Table of volume per atom, maximum zone-centre phonon frequency without LO shift and minimum optical phonon frequency for crystals of space group I4/mmm

The volume per atom, maximum zone-centre phonon frequency without LO shift and minimum optical phonon frequency of 13 crystals of space group I4/mmm were calculated with LDA in Quantum ESPRESSO 7.5 and are tabulated below. The mean atomic mass is not a calculated result but follows from the chemical formula.

```
crystal   mean atomic mass (u)  volume per atom (Å³)  max. phonon at Γ, no LO shift (cm⁻¹)  min. optical phonon at Γ (cm⁻¹)
LiBrF                       35                  16.1                                492.32                           -233.3
SrPd2As2                    90                  18.9                                222.35                             26.6
TiGe3                       66                  16.0                                221.26                             44.1
NaBrF                       41                  17.9                                364.79                             54.0
BaRh2P2                     81                  18.8                                391.65                             85.3
KLi2BN2                     15                  10.9                               1721.19                             99.3
SrRh2P2                     71                  17.4                                383.24                            100.9
Ca4P2O                      34                  20.3                                484.69                            107.5
Zr2N2O                      45                  17.2                                774.21                            160.9
Li2GeN2                     23                  13.6                                974.34                            165.7
BaO2                        56                  15.7                                939.10                            183.4
Ti2VC3                      30                   9.3                                715.93                            264.9
TiH2                        17                   6.8                               1394.33                           1175.2
```

Crystals with a higher maximum zone-centre phonon frequency without LO shift generally have a smaller volume per atom. Ca4P2O departs from this: its maximum zone-centre phonon frequency without LO shift is higher than that of TiGe3 (484.69 cm⁻¹ against 221.26 cm⁻¹), yet its volume per atom is larger (20.3 Å³ against 16.0 Å³). The volume per atom averages 10.7 Å³ among the 3 crystals that contain titanium and 16.7 Å³ among the rest.

Imaginary phonon frequencies are listed in the table as negative values. Their presence shows that the structure is unstable in the given form.